**Gallium-doped crystals: density of states near the Fermi level, change in volume per atom and substitution energy**

We calculated the density of states near the Fermi level, change in volume per atom and substitution energy of 11 gallium-doped crystals with PBEsol, using Quantum ESPRESSO 7.5. The values are collected below.

| crystal | crystal structure | defect | DOS within 0.4 eV of the Fermi level (states/eV per atom) | change in volume (%) | substitution energy (eV) |
|---|---|---|---|---|---|
| InPt3 | Cu3Au type | Ga-doped, cell of 32 atoms | 0.7 | -0.9 | -0.2 |
| Na2CdPb | F-43m | Ga-doped, cell of 32 atoms | 0.3 | -0.1 | 0.5 |
| CaHg | CsCl type | Ga-doped, cell of 32 atoms | 0.6 | -0.4 | 0.3 |
| HgPtSn | half-Heusler | Ga-doped, cell of 24 atoms | 0.4 | 0.9 | 0.6 |
| Sc2Al | P6_3/mmc | Ga-doped, cell of 36 atoms | 1.1 | -0.4 | -0.5 |
| SrAlSi | P-6m2 | Ga-doped, cell of 24 atoms | 0.4 | -0.4 | -0.2 |
| Li2InPd | F-43m | Ga-doped, cell of 32 atoms | 0.4 | -1.7 | -0.1 |
| Ti2SiGe | Pmmm | Ga-doped, cell of 32 atoms | 0.6 | -0.4 | 0.1 |
| NbWSiC | Pmm2 | Ga-doped, cell of 32 atoms | 0.4 | 0.5 | 0.4 |
| AlRu | R-3m | Ga-doped, −1.5% biaxial strain in the (111) plane, cell of 32 atoms | 0.7 | 0.0 | 0.6 |
| Al4CuPt | R-3m | Ga-doped, cell of 24 atoms | 0.3 | 0.0 | 0.2 |

At the two ends of the change in volume per atom range are Ga-doped HgPtSn, with 0.9 %, and Ga-doped Li2InPd, with -1.7 %. The substitution energy and the change in volume per atom tend to rise together: where the substitution energy is higher, the change in volume per atom is usually larger. Ga-doped Li2InPd and Ga-doped Sc2Al break the pattern. Ga-doped Li2InPd has the higher substitution energy, -0.1 eV to -0.5 eV, but its change in volume per atom is smaller, -1.7 % to -0.4 %. Only neutral defects are considered. Their energies assume atoms are exchanged with the pure elements.